## Table of single layers with their band gap and electron affinity

Each row of the table belongs to one of 8 single layers and shows its band gap and electron affinity, as VASP calculates them with PW91.

```
crystal  band gap (eV)  electron affinity (eV)
HfSe2              0.6                     5.0
PbBr2              2.7                     4.3
SnTeSe             0.0                     5.2
GaInTe2            1.3                     4.1
HfO2               4.9                     3.1
GaInS2             1.9                     4.5
PbCl2              3.0                     4.3
GaInSe2            1.5                     4.4
```

Of all entries, SnTeSe has the largest electron affinity, at 5.2 eV, and HfO2 the smallest electron affinity, at 3.1 eV. The band gap and the electron affinity tend to move in opposite directions: a larger band gap usually comes with a smaller electron affinity. GaInS2 runs against this tendency: its band gap is larger than that of GaInTe2 (1.9 eV against 1.3 eV), yet its electron affinity is larger (4.5 eV against 4.1 eV). Crystals that contain selenium, 3 in this table, reach a mean electron affinity of 4.9 eV, while the others average 4.1 eV.